# Crystals that contain bismuth: density, mean nearest-neighbour distance and formation energy

For 10 crystals that contain bismuth, the table gives the density, mean nearest-neighbour distance and formation energy as MS2 calculations in VASP yield them.

```
crystal     structure  density (g/cm³)  mean nearest-neighbour distance (Å)  formation energy (eV/atom)
CdBi2          I4_122            8.859                                2.944                       0.108
BiSb             P2/m            8.563                                2.971                       0.014
AgBiTe2        P4/mmm            8.300                                3.058                      -0.036
MgInBi         P4/nmm            6.962                                3.062                      -0.104
Li2PbBiSb        P4mm            6.635                                2.909                      -0.094
BiSeBr           Pnma            6.488                                2.845                      -0.586
AlGaBiAs   I2_12_12_1            5.905                                2.533                      -0.167
In4BiP3         P-43m            5.563                                2.621                      -0.075
CsBiS2           R-3m            5.527                                3.013                      -0.817
KMgBi          P4/nmm            4.474                                3.220                      -0.472
```

CdBi2 has the highest formation energy in the table, 0.108 eV/atom, and CsBiS2 the lowest, -0.817 eV/atom. On the whole, the formation energy grows with the density: where the density is higher, the formation energy is mostly higher too. One exception involves MgInBi and In4BiP3. Although MgInBi has the higher density, with 6.962 g/cm³ against 5.563 g/cm³, its formation energy of -0.104 eV/atom is lower than that of In4BiP3, -0.075 eV/atom.